Density, volume per atom and band gap in a set of crystals of space group Immm that contain chlorine

The table lists 11 crystals of space group Immm that contain chlorine. For each, it gives the density, volume per atom and band gap. All values were calculated with PBEsol in VASP.

| crystal | density (g/cm³) | volume per atom (Å³) | band gap (eV) |
|---|---|---|---|
| Ca2Hf2GeCl5 | 5.1 | 22.4 | 0.000 |
| Ba2Hf2SiCl5 | 5.5 | 25.3 | 0.000 |
| Ag3SCl2 | 6.2 | 19.2 | 0.000 |
| Sr2Hf2SiCl5 | 5.2 | 23.5 | 0.000 |
| Ca2Hf2SiCl5 | 4.8 | 22.2 | 0.000 |
| Ca2Hf2SnCl5 | 5.2 | 23.2 | 0.000 |
| Li2Cu2NCl | 3.3 | 15.9 | 1.710 |
| Rb2CdICl3 | 3.5 | 35.4 | 2.386 |
| Na4AgBr2Cl3 | 3.3 | 23.1 | 2.621 |
| Na3BrCl2 | 2.6 | 23.4 | 4.417 |
| Li3BrCl2 | 2.7 | 17.4 | 5.402 |

Among these crystals, Rb2CdICl3 has the largest volume per atom. Li2Cu2NCl has the smallest one. Sort the crystals by density. The volume per atom then shows no clear order. Take the mean atomic mass in u. Divide it by the volume per atom in Å³. Multiply the result by 1.6605. This gives the density in g/cm³. One element moves down its group in Ca2Hf2SiCl5 22.2 Å³, Ca2Hf2GeCl5 22.4 Å³, Ca2Hf2SnCl5 23.2 Å³. Each step raises the volume per atom.

A calculated result says nothing about synthesis. Some of these crystals have only been predicted.